Table of computed formation energy, longitudinal speed of sound and Poisson's ratio for crystals that contain niobium

We compute the formation energy, longitudinal speed of sound and Poisson's ratio of 7 crystals that contain niobium with PBEsol, using the unnamed plane-wave code, and collect the results in the table below.

| crystal | formation energy (eV/atom) | longitudinal speed of sound (km/s) | Poisson's ratio |
|---|---|---|---|
| NbWSi4 (P4/mmm) | -0.51 | 7.47 | 0.178 |
| TiNbSi4 (F222) | -0.67 | 8.32 | 0.193 |
| ZrNb3CN3 (Amm2) | -1.22 | 8.12 | 0.255 |
| ZrTiNb2N4 (P4mm) | -1.52 | 8.36 | 0.269 |
| Nb2VNi (Ama2) | -0.07 | 6.15 | 0.313 |
| Nb2Ni (I4/mcm) | -0.18 | 5.77 | 0.358 |
| Nb2CoRu (P4/mmm) | -0.10 | 5.46 | 0.402 |

The formation energy ranges from -1.52 eV/atom for ZrTiNb2N4 to -0.07 eV/atom for Nb2VNi. A higher longitudinal speed of sound mostly goes with a lower formation energy in this set.

Compared with ZrNb3CN3, TiNbSi4 has a higher longitudinal speed of sound (8.32 km/s against 8.12 km/s), yet a higher formation energy (-0.67 eV/atom against -1.22 eV/atom), contrary to the trend. Although the longitudinal speed of sound of TiNbSi4 (8.32 km/s) is close to that of ZrTiNb2N4 (8.36 km/s), their formation energy differs clearly, at -0.67 eV/atom and -1.52 eV/atom.